### Calculated minimum direct gaps for crystals that contain boron

Using GPAW with rSCAN, the minimum direct gaps of 13 crystals that contain boron were calculated, and they are listed in the following table. The calculations used crystal structures that had been relaxed beforehand with PBE. The mean atomic mass in the table is not a calculated result but follows directly from the formula.

<table>
<tr><th>crystal</th><th>structure</th><th>mean atomic mass (u)</th><th>minimum direct gap (eV)</th></tr>
<tr><td>InBP2</td><td>R3m</td><td>46.89</td><td>0.36</td></tr>
<tr><td>AlB2SbP2</td><td>P3m1</td><td>38.72</td><td>0.66</td></tr>
<tr><td>Al3Ga2BP6</td><td>P3m1</td><td>34.75</td><td>0.84</td></tr>
<tr><td>InBN2</td><td>R-3m</td><td>38.41</td><td>0.90</td></tr>
<tr><td>GaBSbAs</td><td>R3m</td><td>69.30</td><td>1.01</td></tr>
<tr><td>B2PN</td><td>P3m1</td><td>16.65</td><td>1.07</td></tr>
<tr><td>B4SbP3</td><td>P-43m</td><td>32.24</td><td>1.12</td></tr>
<tr><td>B4SbAs3</td><td>P-43m</td><td>48.72</td><td>1.35</td></tr>
<tr><td>ScBN2</td><td>P3m1</td><td>20.95</td><td>2.43</td></tr>
<tr><td>Al3Ga2BN6</td><td>P3m1</td><td>26.27</td><td>3.34</td></tr>
<tr><td>Al2GaBN4</td><td>Pm</td><td>23.82</td><td>4.14</td></tr>
<tr><td>AlBN2</td><td>R3m</td><td>16.45</td><td>4.59</td></tr>
<tr><td>AlBN2</td><td>P3m1</td><td>16.45</td><td>5.47</td></tr>
</table>

The minimum direct gap and the mean atomic mass tend to move in opposite directions: a larger minimum direct gap usually goes with a lower mean atomic mass. The tendency does not hold for B4SbAs3 and Al3Ga2BP6. Although the minimum direct gap of B4SbAs3 is larger (1.35 eV against 0.84 eV), its mean atomic mass is higher (48.72 u against 34.75 u). AlBN2 (P3m1) has the largest minimum direct gap in the table, 5.47 eV, and InBP2 has the smallest, 0.36 eV.